For 10 crystals of space group P3m1 that contain nitrogen, we compute the maximum zone-centre phonon frequency without LO shift, elastic constant C13 and density with SevenNet-0, using SevenNet, and collect the results in the table below.

| crystal | max. phonon at Γ, no LO shift (cm⁻¹) | C13 (GPa) | density (g/cm³) |
|---|---|---|---|
| HfWN | 501 | 197.96 | 15.246 |
| Ta2NbCN2 | 664 | 174.72 | 12.126 |
| TiWN | 619 | 217.77 | 11.386 |
| ZrWN | 480 | 157.16 | 11.375 |
| HfTiNbN3 | 564 | 244.38 | 9.260 |
| TaMo3CN3 | 722 | 228.69 | 8.727 |
| Zr3HfAlInN2 | 420 | 119.71 | 7.584 |
| YZr3HfAlN2 | 436 | 96.44 | 6.815 |
| ZnIn6GeN8 | 581 | 76.14 | 6.485 |
| CdSiSbN | 787 | 42.58 | 5.462 |

- HfTiNbN3 has the highest elastic constant C13 in the table (244.38 GPa), and CdSiSbN has the lowest elastic constant C13 (42.58 GPa).
- Crystals with a higher elastic constant C13 tend to have a higher density as well.
- The trend breaks for HfTiNbN3 and HfWN. Although the elastic constant C13 of HfTiNbN3 is higher (244.38 GPa, compared with 197.96 GPa for HfWN), the density of HfTiNbN3 is lower (9.260 g/cm³, compared with 15.246 g/cm³).
- The elastic constant C13 does not move steadily in either direction through the series TiWN 217.77 GPa, ZrWN 157.16 GPa, HfWN 197.96 GPa, in which one element moves down its group.

Some of these crystals exist only on paper, and calculations like these do not reveal whether all of them can be made.